Calculated values of volume per atom and shear modulus are reported here for 7 crystals of space group R-3. All calculations used PBEsol as implemented in the unnamed code.

| crystal | volume per atom (Å³) | shear modulus (GPa) |
|---|---|---|
| CuAg5Sn6 | 21.8 | 24.8 |
| Ni3PtAs8 | 16.1 | 72.1 |
| Sr3TeO6 | 14.9 | 41.9 |
| SnPb3O6 | 14.4 | 50.3 |
| ScInO3 | 12.1 | 72.3 |
| Mg6TeSeO12 | 10.7 | 73.9 |
| Li2NbSbO6 | 10.5 | 99.9 |

The largest volume per atom in the table belongs to CuAg5Sn6 (21.8 Å³), the smallest to Li2NbSbO6 (10.5 Å³). Crystals with a higher shear modulus tend to have a smaller volume per atom. Compared with Sr3TeO6, Ni3PtAs8 has a higher shear modulus (72.1 GPa against 41.9 GPa) but a larger volume per atom (16.1 Å³ against 14.9 Å³), contrary to the tendency.